Here we collect 10 crystals of space group R3c and their Debye temperature, Young's modulus and elastic constant C44. Every value was calculated with MACE-MPA-0, using MACE.

| crystal | elastic Debye temperature (K) | Young's modulus (GPa) | C44 (GPa) |
|---|---|---|---|
| LiNbO3 | 465.8 | 112.1 | 33 |
| AlBiSe3 | 166.2 | 35.7 | 12 |
| CuSiO3 | 702.8 | 262.3 | 80 |
| MgPbO3 | 420.5 | 164.2 | 64 |
| CdSnO3 | 432.6 | 174.3 | 66 |
| NaNbO3 | 436.7 | 105.8 | 32 |
| ScInC3N6 | 425.6 | 75.5 | 25 |
| MgHfO3 | 517.3 | 227.1 | 94 |
| CuSnO3 | 354.8 | 104.8 | 32 |
| AlGaSe3 | 241.7 | 56.0 | 14 |

There is a rough trend that the Young's modulus is higher where the elastic constant C44 is higher. MgHfO3 and CuSiO3 go the other way. Although the elastic constant C44 of MgHfO3 (94 GPa) is higher than that of CuSiO3 (80 GPa), the Young's modulus of MgHfO3 (227.1 GPa) is lower than that of CuSiO3 (262.3 GPa).